WC calculations in FLEUR give the product of resistivity and mean free path, density of states near the Fermi level and Drude plasma energy of the 10 crystals of the CsCl type listed here. The crystal structures come from an earlier relaxation with PBEsol. Mean atomic masses are taken from the formulas, not from the calculations.

<table>
<tr><th>crystal</th><th>resistivity × mean free path (×10⁻¹⁶ Ω m²)</th><th>DOS within 0.2 eV of the Fermi level (states/eV per atom)</th><th>Drude plasma energy (eV)</th><th>mean atomic mass (u)</th></tr>
<tr><td>GaNi</td><td>6.995</td><td>0.427</td><td>7.3</td><td>64.21</td></tr>
<tr><td>AlNi</td><td>7.242</td><td>0.413</td><td>7.3</td><td>42.84</td></tr>
<tr><td>ZnAu</td><td>8.155</td><td>0.233</td><td>9.5</td><td>131.18</td></tr>
<tr><td>MgAu</td><td>8.733</td><td>0.271</td><td>8.8</td><td>110.64</td></tr>
<tr><td>LiAg</td><td>9.423</td><td>0.290</td><td>7.7</td><td>57.41</td></tr>
<tr><td>LaHg</td><td>9.986</td><td>1.379</td><td>4.9</td><td>169.75</td></tr>
<tr><td>LaZn</td><td>10.634</td><td>1.003</td><td>5.1</td><td>102.14</td></tr>
<tr><td>TiRu</td><td>14.420</td><td>0.255</td><td>5.0</td><td>74.47</td></tr>
<tr><td>LaMg</td><td>14.449</td><td>0.986</td><td>3.8</td><td>81.61</td></tr>
<tr><td>AlCo</td><td>17.164</td><td>0.405</td><td>4.0</td><td>42.96</td></tr>
</table>

Product of resistivity and mean free path and Drude plasma energy tend to move in opposite directions, a larger product of resistivity and mean free path mostly paired with a lower Drude plasma energy. Compare MgAu with GaNi: product of resistivity and mean free path 8.733 ×10⁻¹⁶ Ω m² against 6.995 ×10⁻¹⁶ Ω m², Drude plasma energy 8.8 eV against 7.3 eV. The product of resistivity and mean free path of MgAu is larger, and still its Drude plasma energy is higher. The largest product of resistivity and mean free path in the table belongs to AlCo, 17.164 ×10⁻¹⁶ Ω m², the smallest to GaNi, 6.995 ×10⁻¹⁶ Ω m².